Calculated work function, mean nearest-neighbour distance and surface energy: films with (0001) faces

The table lists work function, mean nearest-neighbour distance and surface energy for 12 films with (0001) faces, calculated with PBE in Quantum ESPRESSO 7.5.

```
crystal,crystal structure,film,work function (eV),mean nearest-neighbour distance (Å),surface energy (J/m²)
Cd(0001),hcp,15.9 Å,3.817,3.03,0.271
Tl(0001),hcp,8.3 Å,3.610,3.48,0.274
Zn(0001),hcp,12.4 Å,4.077,2.63,0.350
LiAg2(0001),P-3m1,20.6 Å,3.983,2.76,0.561
CuAu2(0001),P-3m1,6.7 Å,4.923,2.68,0.632
Li5Sn2(0001),R-3m,6.6 Å,2.795,2.72,0.670
WSn2(0001),P6_222,15.0 Å,4.162,2.82,0.793
Mg3Au(0001),P6_3/mmc,4.3 Å,2.961,2.77,0.813
GaP(0001),R-3m,12.9 Å,4.390,2.34,1.393
AlP(0001),R-3m,13.2 Å,4.376,2.36,1.438
Co(0001),hcp,8.0 Å,4.955,2.42,2.093
TiNi3(0001),P6_3/mmc,14.6 Å,4.973,2.49,2.096
```

The mean nearest-neighbour distance of Tl(0001), 3.48 Å, is the largest in the table. That of GaP(0001), 2.34 Å, is the smallest. In most cases, the larger the mean nearest-neighbour distance, the lower the surface energy. Compare WSn2(0001) and Zn(0001): mean nearest-neighbour distance 2.82 Å against 2.63 Å, surface energy 0.793 J/m² against 0.350 J/m². Here the larger mean nearest-neighbour distance comes with a surface energy that is higher.